Calculated minimum optical phonon frequency, entropy at 298 K, density and shear modulus of crystals of space group Immm

Here we look at 8 crystals of space group Immm. For each one, the table gives the minimum optical phonon frequency, entropy at 298 K, density and shear modulus, calculated with PET-OMAD-S using UPET.

```
crystal  min. optical phonon at Γ (cm⁻¹)  entropy at 298 K (J/(K·mol of atoms))  density (g/cm³)  shear modulus (GPa)
TaPd2                                116                                   36.1             14.3                78.95
ZrTa2C3                              120                                   20.1             11.8               154.89
NbPd2                                130                                   33.9             11.1                81.91
VPd2                                 138                                   31.2             10.5                88.68
ZrTi2C3                              236                                   15.1              5.7               148.70
Ca2CuO3                              162                                   21.7              4.3                66.96
RbO                                   91                                   36.0              3.9                 7.96
Ca5Se4S                               76                                   34.2              3.7                33.84
```

The shear modulus runs from 7.96 GPa for RbO up to 154.89 GPa for ZrTa2C3. The shear modulus and the entropy at 298 K tend to move in opposite directions: where the shear modulus is higher, the entropy at 298 K is mostly lower. TaPd2 and Ca5Se4S go against this. With 78.95 GPa, TaPd2 has the higher shear modulus (for Ca5Se4S it is 33.84 GPa), but the entropy at 298 K of TaPd2, 36.1 J/(K·mol of atoms), is higher than that of Ca5Se4S, 34.2 J/(K·mol of atoms). For VPd2 88.68 GPa, NbPd2 81.91 GPa, TaPd2 78.95 GPa, where one element moves down its group and the rest stays the same, the shear modulus drops from each crystal to the next.